Table of band gap and mean nearest-neighbour distance: crystals that contain magnesium

The table below lists the band gap and mean nearest-neighbour distance of 9 crystals that contain magnesium, all calculated with PBEsol in VASP 6.6.1.

```
crystal	structure	band gap (eV)	mean nearest-neighbour distance (Å)
Mg4Ag3AuSb4	P-43m	0.00	2.7753
Mg6Sb2AsP	C2/m	0.00	2.6452
MgCd2TeSe2	Cmc2_1	0.62	2.6352
MgAlGa3CdSe8	R3m	0.56	2.5721
MgAlSi4	P2/m	0.00	2.4961
Mg4Bi2O	I4/mmm	0.00	2.4119
MgGeSeC	R3m	0.00	2.0884
Sr2MgWO6	P4/mcc	1.65	2.0616
MgIn2GeO6	P-6m2	0.00	1.9596
```

The largest mean nearest-neighbour distance in this set belongs to Mg4Ag3AuSb4 (2.7753 Å). The smallest belongs to MgIn2GeO6 (1.9596 Å). In this table, band gap and mean nearest-neighbour distance do not appear to be related in any clear way.